### Calculated degree of spin polarisation near the Fermi level and lattice parameter a of crystals of space group I-42m

This table contains 7 crystals of space group I-42m. Their degree of spin polarisation near the Fermi level and lattice parameter a were not taken from experiment but calculated with r2SCAN in VASP 6.6.1.

<table>
<tr><th>crystal</th><th>degree of spin polarisation (%)</th><th>a (Å)</th></tr>
<tr><td>MnCu2SnSe4</td><td>19.44</td><td>5.7645</td></tr>
<tr><td>CoCu2PbSe4</td><td>22.01</td><td>5.7764</td></tr>
<tr><td>CoCu2GeSe4</td><td>28.26</td><td>5.5467</td></tr>
<tr><td>CaRu2PbO6</td><td>81.74</td><td>5.4696</td></tr>
<tr><td>BaCaRu2O6</td><td>92.01</td><td>5.5376</td></tr>
<tr><td>SrCaRu2O6</td><td>95.63</td><td>5.5613</td></tr>
<tr><td>RbV2SbO6</td><td>100.00</td><td>5.4213</td></tr>
</table>

- For most crystals in the table, a higher degree of spin polarisation near the Fermi level is accompanied by a smaller lattice parameter a.
- One deviation is found for SrCaRu2O6 and CaRu2PbO6. The degree of spin polarisation near the Fermi level is 95.63 % for SrCaRu2O6 and 81.74 % for CaRu2PbO6, while the lattice parameter a is 5.5613 Å and 5.4696 Å, so the lattice parameter a of SrCaRu2O6 is larger despite its higher degree of spin polarisation near the Fermi level.
- The average degree of spin polarisation near the Fermi level differs between the 3 crystals that contain selenium (23.24 %) and the rest of the table (92.34 %).